### Comparing minimum direct gap, effective electron mass and lattice parameter a across crystals of space group R-3m

The table below lists the minimum direct gap, effective electron mass and lattice parameter a of 6 crystals of space group R-3m, and every value in it was calculated with optB88-vdW in CP2K 2026.2.

| crystal | minimum direct gap (eV) | electron mass (mₑ) | a (Å) |
|---|---|---|---|
| CsLaS2 | 2.572 | 0.914 | 4.3362 |
| PbBi2Te4 | 0.538 | 0.122 | 4.5525 |
| CaCN2 | 4.313 | 0.607 | 3.6883 |
| Ba2PCl | 1.414 | 0.482 | 4.6582 |
| SrCN2 | 4.024 | 0.591 | 3.9808 |
| MgCN2 | 4.622 | 0.918 | 3.3063 |

The effective electron mass and the minimum direct gap generally go up together here: where the effective electron mass is larger, the minimum direct gap is usually larger too. We should not expect the rule to hold for every pair. For CsLaS2 and CaCN2, the effective electron mass values are 0.914 mₑ and 0.607 mₑ, so CsLaS2 has the larger one, but the minimum direct gap values are 2.572 eV and 4.313 eV, and the minimum direct gap of CsLaS2 is smaller. Two crystals can be alike in one property and quite different in another. CsLaS2 and MgCN2 have nearly the same effective electron mass, 0.914 mₑ and 0.918 mₑ, but their minimum direct gap differs clearly, at 2.572 eV and 4.622 eV.